### Crystals that contain vanadium and their computed elastic constant C13 and Young's modulus

The values of elastic constant C13 and Young's modulus below were calculated, not measured. They cover 14 crystals that contain vanadium and were obtained with PET-OMat-S in UPET 0.3.1. These results do not tell us whether every crystal here can be made. Some of them exist only on paper.

| crystal | structure | C13 (GPa) | Young's modulus (GPa) |
|---|---|---|---|
| VPbAsN | P3m1 | 39.2 | 28 |
| CsV2P2 | I4/mmm | 12.4 | 53 |
| ZrHfV2H8 | R-3m | 120.0 | 81 |
| Li3VO4 | I-42m | 48.9 | 97 |
| VNi2RuSi8 | P4/mmm | 122.1 | 169 |
| VGaSb | P3_112 | 85.8 | 185 |
| Sr2NbVO6 | P4/mmm | 78.7 | 197 |
| TaVO4 | P-42_1m | 144.4 | 230 |
| Nb2VSi5Ge | I4mm | 89.4 | 244 |
| Ti2Nb2VN5 | I4mm | 142.8 | 263 |
| VW2N3 | P-6 | 183.5 | 274 |
| TaVMoP3 | P3m1 | 139.3 | 301 |
| Zr3V2CN4 | R-3m | 152.5 | 335 |
| HfTi4V2N7 | R3m | 182.6 | 372 |

Where the Young's modulus is higher, the elastic constant C13 is usually higher too. One exception involves Sr2NbVO6 and ZrHfV2H8. Of the two, Sr2NbVO6 has the higher Young's modulus, 197 GPa to 81 GPa. Its elastic constant C13, at 78.7 GPa, is lower than the 120.0 GPa of ZrHfV2H8.

The 5 crystals that contain nitrogen have a mean elastic constant C13 of 140.1 GPa. The others average 93.4 GPa. For the elastic constant C13, CsV2P2 marks the low end of the table and VW2N3 the high end.